The following table summarises degree of spin polarisation near the Fermi level and net spin moment per atom for 14 crystals of space group Cmmm. The values were computed in VASP 6.6.1 at the PBE level. Prior to these calculations, the structures had been relaxed with PBEsol. Mean atomic masses were determined from the formulae and are not outputs of the calculations.

| crystal | mean atomic mass (u) | degree of spin polarisation (%) | net moment per atom (μB) |
|---|---|---|---|
| NaMnH4 | 13.7 | 68.76 | 0.472 |
| Fe2NiPt | 91.4 | 41.06 | 1.591 |
| Mn4Zn5Ni | 60.5 | 56.42 | 1.072 |
| FeCuH4 | 20.6 | 63.34 | 0.288 |
| FeCuCl4 | 43.5 | 6.59 | 0.723 |
| FeCo | 57.4 | 63.09 | 2.161 |
| Fe2Ni2N | 48.6 | 42.83 | 0.978 |
| ZrFeH2 | 37.3 | 14.43 | 0.132 |
| NbCrSe4 | 76.8 | 34.91 | 0.448 |
| ZrHfCo4Ni4 | 74.0 | 51.50 | 0.603 |
| Fe4Co3Ni | 57.4 | 71.57 | 2.068 |
| Cr4CN3 | 32.8 | 40.17 | 0.842 |
| Mn2Co2N | 48.3 | 38.23 | 1.345 |
| Fe7Co | 56.2 | 30.55 | 2.232 |

Of the crystals listed, Fe4Co3Ni has the highest degree of spin polarisation near the Fermi level, at 71.57 %, and FeCuCl4 the lowest, at 6.59 %. For the crystals listed, the net spin moment per atom shows no clear dependence on the degree of spin polarisation near the Fermi level. FeCuH4 and FeCo have nearly the same degree of spin polarisation near the Fermi level (63.34 % and 63.09 %) but clearly different values of the net spin moment per atom (0.288 μB and 2.161 μB).